## Net spin moments per atom for a set of crystals that contain nitrogen

Listed here are 14 crystals that contain nitrogen with their net spin moments per atom, calculated with r2SCAN in VASP. Structural relaxation had been done with PBEsol before these calculations. The mean atomic mass needs no calculation. It follows from the formula.

```
crystal             mean atomic mass (u)  net moment per atom (μB)
VFeN2 (P-4m2)                       33.7                      0.77
Sc5FeN6 (P-3m1)                     30.4                      0.08
Li12ReMoN8 (P-4m2)                  21.7                      0.05
Na5NiSN2 (P4/mmm)                   26.0                      0.11
HfTiCrN3 (Imm2)                     53.4                      0.35
Ti2CrN3 (C2/c)                      31.6                      0.33
TaCrN2 (P3m1)                       65.2                      0.35
Ca3FeN3 (P6_3/m)                    31.2                      0.00
Li3FeN2 (Ibam)                      17.4                      0.32
NbCrCN (P4/mmm)                     42.7                      0.00
Fe5SnN6 (C2/m)                      40.2                      1.29
Hf2Ti2CrN5 (I4mm)                   57.5                      0.04
HfCrWN3 (P3m1)                      76.1                      0.00
TaCrN2 (R-3m)                       65.2                      0.50
```

No clear relation between the net spin moment per atom and the mean atomic mass is apparent in these data.